# Calculated volume per atom and band gap for a set of crystals that contain oxygen

For 8 crystals that contain oxygen, the volume per atom and band gap given below were computed with the unnamed code at the PBE0 level. The mean atomic mass is fixed by the chemical formula and therefore does not depend on the calculations.

\begin{tabular}{lrrr}
\hline
crystal & volume per atom (Å³) & mean atomic mass (u) & band gap (eV) \\
\hline
Ca2SiO4 (I4/mmm) & 10.6 & 25 & 6.9 \\
HfTi3O8 (Immm) & 10.9 & 38 & 4.4 \\
Ti3SnO8 (C222) & 11.9 & 33 & 4.8 \\
Hf3TiO8 (Immm) & 12.0 & 59 & 5.1 \\
Ta2O5 (C2/c) & 12.0 & 63 & 5.5 \\
TiSnO4 (I-4m2) & 12.5 & 38 & 4.8 \\
TiSn3O8 (C222) & 13.0 & 44 & 5.3 \\
W2SO5 (P4mm) & 19.1 & 60 & 2.3 \\
\hline
\end{tabular}

A larger volume per atom is, for the most part, accompanied by a higher mean atomic mass. This tendency is not without exceptions. Although TiSn3O8 has the larger volume per atom (13.0 Å³ against 12.0 Å³ for Ta2O5), its mean atomic mass of 44 u is lower than that of Ta2O5, 63 u. The largest volume per atom in the table, 19.1 Å³, belongs to W2SO5, and the smallest, 10.6 Å³, to Ca2SiO4.